For 8 crystals that contain antimony we calculated the band gap, effective hole mass and effective electron mass with r2SCAN in GPAW, and the table collects the results. The geometry of each crystal comes from an earlier relaxation with PBE. Unlike the other columns, the mean atomic mass is fixed by the formula alone.

```
crystal             band gap (eV)  hole mass (mₑ)  electron mass (mₑ)  mean atomic mass (u)
CsKAgSbCl6 (F-43m)            1.7           0.420               0.366                    61
Al2GaSbAs2 (I-4m2)            1.2           0.178               0.093                    66
Al3SbAs2 (P3m1)               1.1           0.250               0.122                    59
AlGaSbAs (Cm)                 0.8           0.213               0.097                    73
AlGaSbAs (P3m1)               0.6           0.153               0.128                    73
Al8Sb3As5 (Cm)                1.1           0.239               0.131                    60
AlGaSbP (Pmm2)                0.5           0.178               0.161                    62
PbSbAsO6 (P312)               2.4           0.662               0.377                    56
```

Of all the crystals here, PbSbAsO6 has the largest effective hole mass, at 0.662 mₑ, and AlGaSbAs (P3m1) has the smallest, at 0.153 mₑ. Roughly speaking, the crystals with the higher mean atomic mass are the ones with the smaller effective hole mass, though there are exceptions. AlGaSbAs (Cm) and Al2GaSbAs2 go against the trend. AlGaSbAs (Cm) has the higher mean atomic mass of the two (73 u versus 66 u), but its effective hole mass of 0.213 mₑ is larger than the 0.178 mₑ we get for Al2GaSbAs2.